Crystals of space group C2/m: longitudinal speed of sound, transverse speed of sound and maximum zone-centre phonon frequency without LO shift

The table holds the longitudinal speed of sound, transverse speed of sound and maximum zone-centre phonon frequency without LO shift of 19 crystals of space group C2/m. All values are my own calculations with PET-OMAD-S, run in UPET 0.3.1.

```
crystal     longitudinal speed of sound (km/s)  transverse speed of sound (km/s)  max. phonon at Γ, no LO shift (cm⁻¹)
MgAu2SnSe4                                3.08                               1.4                                   250
Hf4InAg                                   3.40                               1.5                                   167
Al3Sn                                     4.26                               1.6                                   302
CdCuS2                                    3.87                               1.8                                   319
SiGeSn2                                   4.07                               2.1                                   382
AlCuAg                                    4.75                               2.3                                   279
Ta3Mo4                                    4.96                               2.4                                   263
Zr2Nb4C3                                  5.65                               2.8                                   634
Ca2Nb2O7                                  6.03                               2.9                                   856
AlGaS3                                    6.21                               3.5                                   400
Hf3CN2                                    5.89                               3.5                                   639
VW2Si4Ge2                                 6.52                               4.0                                   390
MoP2                                      7.24                               4.2                                   454
W3Mo2Si10                                 7.10                               4.4                                   427
WMoSi4                                    7.23                               4.5                                   429
Sc5In2N7                                  7.90                               4.6                                   619
Zr2Ti3N5                                  8.25                               4.7                                   613
Ti4NbN5                                   8.73                               4.9                                   604
Sc3Al2N5                                  9.95                               6.1                                   725
```

Crystals with a higher transverse speed of sound mostly have a higher maximum zone-centre phonon frequency without LO shift as well, though not without exceptions. Compare W3Mo2Si10 with Zr2Nb4C3: the first has the higher transverse speed of sound (4.4 km/s against 2.8 km/s) and still the lower maximum zone-centre phonon frequency without LO shift (427 cm⁻¹ against 634 cm⁻¹). A further exception appears when I compare WMoSi4 with Ca2Nb2O7. WMoSi4 has the higher transverse speed of sound of the two, 4.5 km/s against 2.9 km/s, yet the maximum zone-centre phonon frequency without LO shift of WMoSi4 is lower, with 429 cm⁻¹ against 856 cm⁻¹ for Ca2Nb2O7. The maximum zone-centre phonon frequency without LO shift ranges from 167 cm⁻¹ for Hf4InAg to 856 cm⁻¹ for Ca2Nb2O7.